Using VASP with r2SCAN, we calculated the electron affinity and band gap of 11 films that contain zirconium, and the results are collected in the table.

```
crystal            crystal structure    film  electron affinity (eV)  band gap (eV)
SrZrO2(11-20)                    R3m   5.5 Å                   2.531           0.17
CaZrNi2Sb2(11-20)                R3m   8.7 Å                   3.524           0.26
ZrCoSb(110)             half-Heusler   8.6 Å                   3.872           0.18
ZrTiO4(100)                     Pmma   3.9 Å                   4.106           3.30
ZrHf3O8(100)                    Cmmm  10.3 Å                   4.170           3.10
BaZrS3(100)                     Pnma   7.1 Å                   4.220           2.00
ZrSiSe(100)                   P4/nmm   7.2 Å                   4.646           0.20
Zr2HfS6(0001)                  P-3m1   8.7 Å                   4.710           0.98
ZrSiS(100)                    P4/nmm   7.0 Å                   4.740           0.15
ZrSnS4(110)                     Imma  10.3 Å                   5.050           1.39
ZrSeS(110)                      Imma  10.7 Å                   5.151           0.87
```

At 5.151 eV, the electron affinity of ZrSeS(110) is the largest listed. SrZrO2(11-20) sits at the other end with 2.531 eV. Sorted by band gap, the crystals fall in no recognizable order of electron affinity. Of the entries, 5 contain sulfur. Their mean electron affinity is 4.774 eV, against 3.808 eV for the remainder.